## Computed change in volume per atom and maximum atomic spin moment of selected lead-doped crystals that contain oxygen

Calculations with PBE in Quantum ESPRESSO provided the change in volume per atom and maximum atomic spin moment of the 10 lead-doped crystals that contain oxygen in the table.

| crystal | crystal structure | defect | change in volume (%) | max. spin moment of an atom (μB) |
|---|---|---|---|---|
| NaAlO2 | R-3m | Pb-doped, +1.2% biaxial strain in the (0001) plane, cell of 28 atoms | 2.338 | 0.15 |
| TaInSi2O8 | I-4m2 | Pb-doped, cell of 48 atoms | 1.728 | 0.19 |
| AlGa2InO6 | R3 | Pb-doped, cell of 40 atoms | 1.635 | 0.14 |
| MnO2 | P4_2nm | Pb-doped, cell of 36 atoms | 4.375 | 2.32 |
| AlGaO3 | R-3 | Pb-doped, cell of 40 atoms | 4.675 | 0.13 |
| AlIn3O6 | R3 | Pb-doped, cell of 40 atoms | 1.211 | 0.13 |
| Al2GaInO6 | R3 | Pb-doped, cell of 40 atoms | 1.514 | 0.14 |
| Ba3ZrRu2O9 | P6_3/mmc | Pb-doped, cell of 30 atoms | -0.182 | 0.52 |
| LiNbO3 | R-3 | Pb-doped, cell of 40 atoms | 6.561 | 0.19 |
| CrAgO2 | R-3m | Pb-doped, cell of 28 atoms | 2.132 | 2.35 |

The maximum atomic spin moment and the change in volume per atom show no systematic relation here.